Calculated volume per atom, density and formation energy of crystals that contain palladium

The table lists the volume per atom, density and formation energy of 12 crystals that contain palladium, as calculated with PBE in GPAW 26.7.0.

```
crystal       structure  volume per atom (Å³)  density (g/cm³)  formation energy (eV/atom)
PdSi             P4/nmm                14.549             7.68                     -0.4791
CoPdSi4            R-3m                14.499             5.30                     -0.3347
LiY3Ag2Pd2         R-3m                23.419             6.22                     -0.2526
MnFePd2           I-4m2                14.215             9.45                     -0.0408
PdPtSiGe           P2_1                15.999            10.44                     -0.5204
PdGe               Pnma                16.559             8.98                     -0.4551
Ag3Pd3Sn2          Pmm2                17.711            10.32                     -0.2362
Mn2CoPdSb2          R3m                18.135             7.92                     -0.1493
AgPdSn2           P-3m1                22.144             8.47                     -0.2429
LuZnAlPd          F-43m                17.595             8.82                     -0.5948
Ni5Pd3Si8            Pm                13.384             6.49                     -0.4788
La2Al4Ag3Pd3       Amm2                19.631             7.25                     -0.6015
```

MnFePd2 shows the highest formation energy of the table and La2Al4Ag3Pd3 the lowest. The formation energy and the density do not appear to be related in any clear way here.